Silicon-doped crystals that contain iron: substitution energy and change in volume per atom

We calculate the substitution energy and change in volume per atom of 6 silicon-doped crystals that contain iron with PET-OMat-S in UPET, and the following table reports the results.

\begin{tabular}{lrrrr}
\hline
crystal & crystal structure & defect & substitution energy (eV) & change in volume (\%) \\
\hline
Fe & bcc & Si-doped, cell of 32 atoms & -1.2 & -0.08 \\
FeNi3 & Cu3Au type & Si-doped, cell of 32 atoms & -0.8 & 0.10 \\
Ga4FeCo3 & P4/mmm & Si-doped, cell of 32 atoms & -0.7 & -0.70 \\
AlFe & CsCl type & Si-doped, cell of 32 atoms & -0.6 & -0.73 \\
AlFe3 & Fm-3m & Si-doped, cell of 32 atoms & -0.5 & -1.16 \\
FeNiAs4 & R-3m & Si-doped, cell of 24 atoms & 0.0 & -0.90 \\
\hline
\end{tabular}

As a rule, though not without exception, the crystals with the larger change in volume per atom show the lower substitution energy. Si-doped FeNi3 and Si-doped Fe depart from the trend. With a change in volume per atom of 0.10 %, Si-doped FeNi3 exceeds Si-doped Fe (-0.08 %), yet the substitution energy of Si-doped FeNi3, -0.8 eV, is higher than that of Si-doped Fe, -1.2 eV. Among these crystals, Si-doped FeNiAs4 has the highest substitution energy, 0.0 eV, and Si-doped Fe the lowest, -1.2 eV. Each defect is neutral, and its energy counts atoms as exchanged with the pure elements.